**Computed mean nearest-neighbour distance and work function for a set of films with (010) faces**

We calculate the mean nearest-neighbour distance and work function of 13 films with (010) faces with PBEsol, using the unnamed code, and collect the results in the table below.

```
crystal           crystal structure                     film  mean nearest-neighbour distance (Å)  work function (eV)
Pb5S2O8(010)                      –   15 Å, S at the surface                                2.182                 6.0
BaCuF4(010)                  Cmc2_1                   21.4 Å                                2.084                 5.9
PdSe2(010)                     Pa-3                   12.7 Å                                2.459                 4.9
TaWMo3(010)                      Cm                    4.5 Å                                2.557                 4.6
Nb2As3P(010)                      –   8 Å, As at the surface                                2.523                 4.5
AuGe2Sn2(010)                     –  12 Å, Ge at the surface                                2.745                 4.3
Ti4Si2GePb(010)                   –   7 Å, Pb at the surface                                2.619                 4.2
CN(010)                           –   11 Å, C at the surface                                1.409                 4.2
Ti4PtSi2Ge(010)                   –   7 Å, Pt at the surface                                2.554                 4.1
AuSn4(010)                     Ccce                   11.8 Å                                2.832                 4.1
Nb2Cr2CN(010)                P2_1/m                    6.1 Å                                2.002                 3.9
Lu3InN4(010)                   C2/m                    5.0 Å                                2.185                 3.5
ZrHfTa2NbC5(010)               Imm2                    4.5 Å                                2.179                 3.3
```

The mean nearest-neighbour distance goes up and down with no clear dependence on the work function. The mean nearest-neighbour distance is largest for AuSn4(010), at 2.832 Å, and smallest for CN(010), at 1.409 Å.